For 9 crystals that contain bismuth I calculated the elastic constant C33, formation energy, Young's modulus and Poisson's ratio with LDA, running the calculations in GPAW. The table lists the results. I should point out that these calculations say nothing about whether every crystal listed can actually be made. Some are known only on paper.

```
crystal             C33 (GPa)  formation energy (eV/atom)  Young's modulus (GPa)  Poisson's ratio
KSnBi (P6_3mc)             30                       -0.30                   34.3            0.264
BaLiBi (P6_3/mmc)          44                       -0.91                   59.5            0.199
Ba2AgAuBi2 (P-6m2)         51                       -0.76                   66.6            0.266
BaMg2Bi2 (P-3m1)           65                       -0.68                   59.9            0.240
CsBiS2 (R-3m)              83                       -0.90                   62.1            0.274
Al2BiAs (P3m1)            116                       -0.13                   70.8            0.287
ScAlBi2O6 (R3)            181                       -2.56                  167.3            0.291
CoBi (NiAs type)          222                        0.10                  172.3            0.290
LaScAlBiO6 (R3)           228                       -3.16                  216.3            0.274
```

On the whole, a higher Young's modulus goes with a higher Poisson's ratio in this table. Compare LaScAlBiO6 with ScAlBi2O6. With 216.3 GPa against 167.3 GPa, LaScAlBiO6 has a higher Young's modulus, yet its Poisson's ratio of 0.274 is lower than the 0.291 of ScAlBi2O6.